**Maximum gap near the Fermi level and defect formation energy in a set of indium interstitials**

For 11 indium interstitials, the maximum gap near the Fermi level and defect formation energy were obtained from r2SCAN calculations carried out with VASP, and the results are collected in the following table.

| crystal | crystal structure | defect | max. gap near the Fermi level (eV) | defect formation energy (eV) |
|---|---|---|---|---|
| AlIn2P3 | P3m1 | In interstitial, cell of 25 atoms | 0.208 | 4.39 |
| AlInAs2 | R3m | In interstitial, cell of 29 atoms | 0.542 | 3.81 |
| AlGa4In3N8 | Pm | In interstitial, cell of 33 atoms | 1.105 | 6.74 |
| InP | zinc blende | In interstitial, cell of 33 atoms | 0.373 | 4.97 |
| In4PN3 | P-43m | In interstitial, cell of 33 atoms | 0.841 | 2.54 |
| RbInS2 | I4/mcm | In interstitial, cell of 33 atoms | 1.522 | 3.90 |
| Ga3InSb4 | P-4m2 | In interstitial, cell of 33 atoms | 0.289 | 2.00 |
| InN | wurtzite | In interstitial, cell of 37 atoms | 0.548 | 6.27 |
| Ga3InAsP3 | Cm | In interstitial, cell of 33 atoms | 0.703 | 4.68 |
| GaInN2 | P3m1 | In interstitial, cell of 37 atoms | 0.481 | 7.53 |
| AlInS3 | P6_3/mmc | In interstitial, cell of 31 atoms | 0.613 | 2.57 |

Of all the entries, the In interstitial in GaInN2 shows the highest defect formation energy (7.53 eV) and the In interstitial in Ga3InSb4 the lowest (2.00 eV). Knowing the defect formation energy of a crystal in the table gives little indication of its maximum gap near the Fermi level.